I used VASP 6.6.1 with LDA to calculate the formation energy, mean nearest-neighbour distance and density of 7 crystals that contain carbon, and the table lists the results. These calculations say nothing about whether every crystal listed can be made, and some exist only on paper.

<table>
<tr><th>crystal</th><th>structure</th><th>formation energy (eV/atom)</th><th>mean nearest-neighbour distance (Å)</th><th>density (g/cm³)</th></tr>
<tr><td>Ge2Sn5C3</td><td>R3m</td><td>0.447</td><td>2.200</td><td>6.87</td></tr>
<tr><td>TaNbWC3</td><td>P3m1</td><td>-0.378</td><td>2.186</td><td>12.89</td></tr>
<tr><td>Ta4NbMoC6</td><td>Cm</td><td>-0.524</td><td>2.187</td><td>12.69</td></tr>
<tr><td>Nb6CN2</td><td>P-31m</td><td>-0.944</td><td>2.155</td><td>8.24</td></tr>
<tr><td>HfNbCN</td><td>P-6m2</td><td>-1.062</td><td>2.138</td><td>9.42</td></tr>
<tr><td>Ti2VC2N</td><td>I4mm</td><td>-1.210</td><td>2.072</td><td>5.60</td></tr>
<tr><td>Ti3Nb3C2N4</td><td>P3m1</td><td>-1.497</td><td>2.125</td><td>6.99</td></tr>
</table>

Crystals with a higher formation energy mostly have a larger mean nearest-neighbour distance as well. TaNbWC3 does not fit this tendency: its formation energy is higher than that of Ta4NbMoC6 (-0.378 eV/atom against -0.524 eV/atom), yet its mean nearest-neighbour distance is smaller (2.186 Å against 2.187 Å). Ge2Sn5C3 has the largest mean nearest-neighbour distance in the table, at 2.200 Å, while Ti2VC2N has the smallest, at 2.072 Å.